Below are 9 crystals that contain arsenic with their Young's modulus and Debye temperature. The values come from calculations with PBEsol, run in VASP. These calculations do not tell whether each crystal can be made. Some of them exist only on paper.

<table>
<tr><th>crystal</th><th>Young's modulus (GPa)</th><th>elastic Debye temperature (K)</th></tr>
<tr><td>As3N5 (Imm2)</td><td>149</td><td>492.36</td></tr>
<tr><td>BeGeAsP (I2_12_12_1)</td><td>143</td><td>465.17</td></tr>
<tr><td>NiAsS (P2_13)</td><td>174</td><td>447.38</td></tr>
<tr><td>AlGa2AsP2 (Imm2)</td><td>119</td><td>413.08</td></tr>
<tr><td>Al4Sb2AsP (Pmm2)</td><td>87</td><td>341.28</td></tr>
<tr><td>GaAs (Pa-3)</td><td>109</td><td>331.23</td></tr>
<tr><td>Al2GaIn2As5 (R3m)</td><td>86</td><td>298.32</td></tr>
<tr><td>CdSiSbAs (I2_12_12_1)</td><td>69</td><td>250.75</td></tr>
<tr><td>Na3AsS4 (P-42_1c)</td><td>22</td><td>212.28</td></tr>
</table>

Crystals with a higher Debye temperature mostly have a higher Young's modulus too. This does not hold for As3N5 and NiAsS. As3N5 has the higher Debye temperature of the two, 492.36 K against 447.38 K. Its Young's modulus of 149 GPa is lower than the 174 GPa of NiAsS. As3N5 has the highest Debye temperature in the table, 492.36 K. Na3AsS4 has the lowest Debye temperature, 212.28 K.